For 7 crystals with the cubic Laves structure, density of states near the Fermi level and volume per atom were computed. The method was PW91, and the program was VASP 6.6.1. The table shows the results.

| crystal | DOS within 0.2 eV of the Fermi level (states/eV per atom) | volume per atom (Å³) |
|---|---|---|
| MgCu2 | 0.407 | 14.57 |
| MgRu2 | 1.328 | 16.06 |
| HfZn2 | 1.155 | 16.52 |
| HfMo2 | 0.541 | 18.13 |
| HfW2 | 0.427 | 18.48 |
| MgAu2 | 0.420 | 19.85 |
| Li2Mg | 0.526 | 19.99 |

The volume per atom is largest for Li2Mg (19.99 Å³) and smallest for MgCu2 (14.57 Å³). Sorting by density of states near the Fermi level gives no clear order in the volume per atom.